# Computed band gaps of selected crystals of space group R3

Table contents: band gaps of 9 crystals of space group R3, from LAK calculations performed with VASP. Structural relaxation was performed with r2SCAN before the property calculations. The mean atomic mass is not a calculated quantity. It follows directly from the chemical formula.

| crystal | band gap (eV) | mean atomic mass (u) |
|---|---|---|
| Co3PtSi4 | 0.0 | 61 |
| AlIn6Sb7 | 0.6 | 112 |
| Zn3Al2S6 | 3.6 | 40 |
| GaCuSiSnO6 | 0.2 | 38 |
| SnSbPS6 | 0.7 | 52 |
| SnBiPS6 | 1.2 | 61 |
| Co4Si3Ge | 0.0 | 49 |
| ScMnFeBiO6 | 0.0 | 46 |
| SnAsPS6 | 0.7 | 46 |

For the subset of 4 crystals that contain sulfur, the mean band gap is 1.6 eV. For the remaining crystals it is 0.2 eV. No correlation between band gap and mean atomic mass can be identified from these values.